## Comparison of crystals that contain zinc by mean nearest-neighbour distance, maximum zone-centre phonon frequency without LO shift and band gap

This entry collects 13 crystals that contain zinc. For each one, the mean nearest-neighbour distance, maximum zone-centre phonon frequency without LO shift and band gap were calculated with PBEsol, and the runs were done in VASP 6.6.1.

```
crystal       structure  mean nearest-neighbour distance (Å)  max. phonon at Γ, no LO shift (cm⁻¹)  band gap (eV)
Hf2Zn            I4/mmm                                 2.87                                   168          0.000
ZrZn          CsCl type                                 2.85                                   180          0.000
ZnInAs     half-Heusler                                 2.82                                   135          0.000
ZnAl3        Cu3Au type                                 2.82                                   304          0.000
ZnSnTe2           P-4m2                                 2.76                                   160          0.000
ScZn2            I4/mmm                                 2.71                                   208          0.000
Mg3Zn2Se5        I4/mmm                                 2.67                                   256          0.000
Mg7ZnS8            Cmmm                                 2.56                                   356          1.815
Sr2ZnP2          I4/mmm                                 2.51                                   414          0.298
Zn2TeSe          Pmn2_1                                 2.49                                   213          0.781
ZnSe             P6_222                                 2.48                                   239          0.633
ZnCuS2             P3m1                                 2.26                                   328          0.000
HfZnN2             P3m1                                 2.02                                   702          2.233
```

By and large, the mean nearest-neighbour distance and the maximum zone-centre phonon frequency without LO shift move in opposite directions here: where the mean nearest-neighbour distance is larger, the maximum zone-centre phonon frequency without LO shift is usually lower. The trend does not hold for ZnAl3 compared with Zn2TeSe. Although ZnAl3 has the larger mean nearest-neighbour distance, 2.82 Å against 2.49 Å, its maximum zone-centre phonon frequency without LO shift of 304 cm⁻¹ is higher than the 213 cm⁻¹ of Zn2TeSe. Of all entries, HfZnN2 has the highest maximum zone-centre phonon frequency without LO shift (702 cm⁻¹) and ZnInAs has the lowest maximum zone-centre phonon frequency without LO shift (135 cm⁻¹).